Below are the mean nearest-neighbour distance and density of states near the Fermi level of 14 crystals of space group Cmcm. All values were calculated at the r2SCAN level with the unnamed plane-wave code.

```json
[
  {"crystal": "YGe3", "mean nearest-neighbour distance (Å)": 2.60, "DOS within 0.2 eV of the Fermi level (states/eV per atom)": 0.292},
  {"crystal": "Au2SiP2", "mean nearest-neighbour distance (Å)": 2.29, "DOS within 0.2 eV of the Fermi level (states/eV per atom)": 0.310},
  {"crystal": "CaCu2Sn2", "mean nearest-neighbour distance (Å)": 2.73, "DOS within 0.2 eV of the Fermi level (states/eV per atom)": 0.325},
  {"crystal": "ZrPb2", "mean nearest-neighbour distance (Å)": 3.10, "DOS within 0.2 eV of the Fermi level (states/eV per atom)": 0.355},
  {"crystal": "AlNi", "mean nearest-neighbour distance (Å)": 2.37, "DOS within 0.2 eV of the Fermi level (states/eV per atom)": 0.402},
  {"crystal": "KSn", "mean nearest-neighbour distance (Å)": 3.28, "DOS within 0.2 eV of the Fermi level (states/eV per atom)": 0.450},
  {"crystal": "Li2Mg", "mean nearest-neighbour distance (Å)": 2.95, "DOS within 0.2 eV of the Fermi level (states/eV per atom)": 0.452},
  {"crystal": "Ta3Ru", "mean nearest-neighbour distance (Å)": 2.77, "DOS within 0.2 eV of the Fermi level (states/eV per atom)": 0.459},
  {"crystal": "TiNi", "mean nearest-neighbour distance (Å)": 2.52, "DOS within 0.2 eV of the Fermi level (states/eV per atom)": 0.480},
  {"crystal": "Re3B", "mean nearest-neighbour distance (Å)": 2.22, "DOS within 0.2 eV of the Fermi level (states/eV per atom)": 0.526},
  {"crystal": "ThIr", "mean nearest-neighbour distance (Å)": 2.90, "DOS within 0.2 eV of the Fermi level (states/eV per atom)": 0.557},
  {"crystal": "TaGe", "mean nearest-neighbour distance (Å)": 2.60, "DOS within 0.2 eV of the Fermi level (states/eV per atom)": 0.568},
  {"crystal": "V3GeN", "mean nearest-neighbour distance (Å)": 2.10, "DOS within 0.2 eV of the Fermi level (states/eV per atom)": 0.701},
  {"crystal": "ThAl", "mean nearest-neighbour distance (Å)": 2.91, "DOS within 0.2 eV of the Fermi level (states/eV per atom)": 0.941}
]
```

I see no clear relation between the density of states near the Fermi level and the mean nearest-neighbour distance in this table. V3GeN shows the smallest mean nearest-neighbour distance (2.10 Å), and KSn the largest (3.28 Å).